### Poisson's ratio, elastic constant C44 and elastic constant C12 of crystals that contain oxygen: calculated values

We calculated the Poisson's ratio, elastic constant C44 and elastic constant C12 of 10 crystals that contain oxygen using optB88-vdW as implemented in VASP. The table below collects the values.

| crystal | structure | Poisson's ratio | C44 (GPa) | C12 (GPa) |
|---|---|---|---|---|
| GeO2 | rutile | 0.27 | 132.8 | 176.9 |
| SnO2 | rutile | 0.30 | 87.8 | 160.4 |
| SrTiO3 | cubic perovskite | 0.24 | 113.7 | 101.4 |
| CaTiO3 | cubic perovskite | 0.25 | 98.1 | 99.4 |
| BaZrO3 | cubic perovskite | 0.24 | 88.3 | 81.8 |
| Ca3PbO | Pm-3m | 0.17 | 51.5 | 28.9 |
| Sr3PbO | Pm-3m | 0.18 | 39.3 | 23.3 |
| Ba3PbO | Pm-3m | 0.22 | 27.6 | 21.6 |
| GeCO4 | I-4 | 0.26 | 51.3 | 11.1 |
| CO2 | rutile | 0.31 | 9.5 | 9.7 |

Across these crystals, the elastic constant C12 and the Poisson's ratio appeared to vary independently. Among these crystals, CO2 had the highest Poisson's ratio, at 0.31, and Ca3PbO the lowest, at 0.17.

Along the series Ca3PbO 0.17, Sr3PbO 0.18, Ba3PbO 0.22, in which one element moved down a group of the periodic table, the Poisson's ratio rose at every step. The 3 crystals that contain lead had a mean Poisson's ratio of 0.19, the rest one of 0.27.